Computed mean nearest-neighbour distance and surface energy of films with (010) faces

For 11 films with (010) faces, the table gives the mean nearest-neighbour distance and surface energy that UPET yields at the PET-MAD-S 1.6+D3(BJ) level.

| crystal | crystal structure | film | mean nearest-neighbour distance (Å) | surface energy (J/m²) |
|---|---|---|---|---|
| CoP2(010) | P2_1/c | 11.1 Å | 2.1633 | 2.0 |
| Cd2HgTe2S(010) | Imm2 | 4.5 Å | 2.6288 | 0.3 |
| PdPtTe4(010) | P2_1/c | 13.5 Å | 2.7129 | 0.4 |
| ZrHfSe4(010) | P2_1/m | 7.9 Å | 2.5570 | 1.0 |
| AlGa5P6(010) | Cm | 17.3 Å | 2.3346 | 1.0 |
| AlGa2As3(010) | Cmc2_1 | 6.9 Å | 2.3927 | 0.8 |
| Cd5Se2S3(010) | Cm | 4.2 Å | 2.4819 | 0.5 |
| MgSiN2(010) | Pna2_1 | 13.0 Å | 1.7920 | 2.4 |
| Sc2InN3(010) | Immm | 9.1 Å | 2.2201 | 1.5 |
| CaC2(010) | C2/c | 8.2 Å | 1.6681 | 1.1 |
| Sr3P4(010) | Fdd2 | 12.9 Å | 2.5802 | 0.7 |

The table places MgSiN2(010) at the top in surface energy, with 2.4 J/m², and Cd2HgTe2S(010) at the bottom, with 0.3 J/m². Crystals with a higher surface energy mostly have a smaller mean nearest-neighbour distance. CoP2(010) and CaC2(010) run against this tendency: CoP2(010) has the higher surface energy of the two (2.0 J/m² against 1.1 J/m²), yet its mean nearest-neighbour distance, 2.1633 Å, is larger than that of CaC2(010), 1.6681 Å.